# Calculated net spin moments per atom, crystals of three elements

For 10 crystals of three elements, the net spin moments per atom were calculated with MS2 using VASP 6.6.1. The results are tabulated below. The calculations started from structures already relaxed with PBEsol. The mean atomic mass was added from the formula and did not come from the calculations.

```
crystal                    net moment per atom (μB)  mean atomic mass (u)
MnNi6Pd5 (P4/mmm)                              0.88                  78.3
MnGa2Cu (P4/mmm)                               0.62                  64.5
GdY2N3 (P-3m1)                                 1.17                  62.8
LaCrO3 (cubic perovskite)                      0.60                  47.8
LaVO3 (cubic perovskite)                       0.40                  47.6
CaFe2O4 (I4_1/amd)                             0.00                  30.8
LiMn4O8 (R-3m)                                 0.85                  27.3
TiVO4 (Pmc2_1)                                 0.17                  27.1
TiVO4 (Cmmm)                                   0.17                  27.1
Na3CoF6 (Fm-3m)                                0.40                  24.2
```

GdY2N3 came out with the largest net spin moment per atom (1.17 μB), while CaFe2O4 had the smallest net spin moment per atom (0.00 μB). A larger net spin moment per atom tended to go with a higher mean atomic mass in this table. One case ran the other way: Na3CoF6, with the larger net spin moment per atom (0.40 μB against 0.00 μB for CaFe2O4), had a mean atomic mass of 24.2 u, lower than the 30.8 u of CaFe2O4. LiMn4O8 and LaCrO3 also went against the trend. LiMn4O8 had the larger net spin moment per atom of the two (0.85 μB against 0.60 μB), but its mean atomic mass was lower, at 27.3 u against 47.8 u for LaCrO3.